## Crystals of space group I-42m: volume per atom, Debye temperature and shear modulus

Listed below are 18 crystals of space group I-42m together with their volume per atom, Debye temperature and shear modulus. All values were calculated with PET-OMAD-S using UPET 0.3.1.

| crystal | volume per atom (Å³) | elastic Debye temperature (K) | shear modulus (GPa) |
|---|---|---|---|
| Ga4AsP3 | 20.71 | 373 | 42.91 |
| Ga4SbAsP2 | 22.63 | 330 | 39.30 |
| LiZr4CuSb6 | 21.74 | 283 | 41.89 |
| TlCd2AgSe4 | 28.26 | 173 | 15.53 |
| SrLi2GeS4 | 20.38 | 321 | 21.52 |
| CdAg2GeSe4 | 25.69 | 180 | 14.41 |
| Mg2AlAuTe4 | 31.32 | 173 | 13.70 |
| Hf4SiGe3S4 | 16.73 | 377 | 76.42 |
| BeAg2SnSe4 | 23.77 | 203 | 17.45 |
| Al4SbAsP2 | 22.98 | 386 | 36.30 |
| GaInCu2S4 | 19.46 | 301 | 27.56 |
| NbCu3S4 | 18.07 | 241 | 16.60 |
| Al4Ga4Sb6PN | 24.79 | 278 | 29.02 |
| K2AlInTe4 | 32.20 | 168 | 12.32 |
| In4As3P | 27.51 | 246 | 26.88 |
| MgAg2SnSe4 | 26.71 | 184 | 14.09 |
| Zn4TeSeS2 | 22.01 | 286 | 29.13 |
| LiZn2InSe4 | 23.87 | 234 | 20.17 |

Among the listed crystals, the Debye temperature is highest for Al4SbAsP2, at 386 K, and lowest for K2AlInTe4, at 168 K. In general, the Debye temperature is higher where the shear modulus is higher. LiZr4CuSb6 and SrLi2GeS4 go against this. Although the shear modulus of LiZr4CuSb6 (41.89 GPa) is higher than that of SrLi2GeS4 (21.52 GPa), a lower Debye temperature is obtained for LiZr4CuSb6: 283 K against 321 K. The tendency is also broken by Ga4AsP3 and Al4SbAsP2. With 42.91 GPa, the shear modulus of Ga4AsP3 is higher than the 36.30 GPa of Al4SbAsP2, whereas its Debye temperature of 373 K is lower than the 386 K of Al4SbAsP2.